All entries in the table below, the Debye temperature and elastic constant C44 of 8 crystals that contain sulfur, are results of calculations with BEEF-vdW performed in VASP 6.6.1.

| crystal | structure | elastic Debye temperature (K) | C44 (GPa) |
|---|---|---|---|
| TlAgS2 | I-42d | 160 | 17.5 |
| PtS | rock salt | 224 | 17.5 |
| InAgS2 | I-42d | 198 | 20.0 |
| TlCuS2 | P-4m2 | 211 | 26.6 |
| BaSrCu2S2F2 | P4mm | 291 | 31.2 |
| CuInS2 | P-4m2 | 275 | 33.0 |
| MgSnPbS3 | P3m1 | 276 | 38.3 |
| HfSiS4 | I4_1/amd | 378 | 49.6 |

On the whole, the elastic constant C44 is higher in crystals whose Debye temperature is higher, although not in every case. A counterexample is provided by PtS and InAgS2. With a Debye temperature of 224 K, PtS lies above InAgS2 at 198 K, but its elastic constant C44, at 17.5 GPa, is lower than the 20.0 GPa found for InAgS2.